**Calculated shear modulus, band gap, elastic constant C44 and elastic constant C12, crystals of space group R-3m that contain tellurium**

We calculate shear modulus, band gap, elastic constant C44 and elastic constant C12 for 7 crystals of space group R-3m that contain tellurium with optB88-vdW, running CP2K 2026.2, and list the results below.

```
crystal	shear modulus (GPa)	band gap (eV)	C44 (GPa)	C12 (GPa)
CsLaTe2	15.52	1.52	19	14.5
KLaTe2	16.88	1.44	19	15.0
LaTlTe2	17.37	0.94	24	15.8
Bi2Te2Se	18.06	0.20	18	18.7
As2Te2Se	21.54	0.44	16	21.1
Sc2Te2Se	20.12	0.31	12	21.3
HgPbTe2	11.92	0.00	13	33.8
```

The band gap is largest for CsLaTe2 (1.52 eV) and smallest for HgPbTe2 (0.00 eV). The elastic constant C12 and the band gap tend to move in opposite directions: a higher elastic constant C12 usually comes with a smaller band gap. As2Te2Se and Bi2Te2Se do not fit the tendency. With the higher elastic constant C12 (21.1 GPa against 18.7 GPa), As2Te2Se still has the larger band gap (0.44 eV against 0.20 eV). We split the table: 3 crystals contain lanthanum and average 1.30 eV for the band gap, the remaining ones 0.24 eV.